This section turns to 9 films with (11-20) faces that contain iridium, whose mean nearest-neighbour distance and surface energy were computed with SevenNet-l3i5 as implemented in SevenNet and are listed in the table that follows.

| crystal | crystal structure | film | mean nearest-neighbour distance (Å) | surface energy (J/m²) |
|---|---|---|---|---|
| CoIrSi4(11-20) | R-3m | 7.7 Å | 2.33 | 1.3 |
| NiIrSi4(11-20) | R-3m | 5.9 Å | 2.37 | 1.2 |
| CoIr(11-20) | R-3m | 8.0 Å | 2.45 | 3.2 |
| Mn2CoIrGe2(11-20) | P-6m2 | 8.3 Å | 2.45 | 1.5 |
| IrRu(11-20) | R-3m | 4.0 Å | 2.46 | 3.0 |
| Al3CuIr(11-20) | P3m1 | 4.2 Å | 2.48 | 1.4 |
| LiIr(11-20) | WC type | 4.0 Å | 2.51 | 2.2 |
| Al3Ir(11-20) | R-3m | 7.2 Å | 2.52 | 1.2 |
| Ir(11-20) | hcp | 5.5 Å | 2.59 | 2.5 |

No clear relation between the mean nearest-neighbour distance and the surface energy emerges from these results. Although the mean nearest-neighbour distance of LiIr(11-20) (2.51 Å) is almost identical to that of Al3Ir(11-20) (2.52 Å), the two differ markedly in surface energy, with 2.2 J/m² against 1.2 J/m².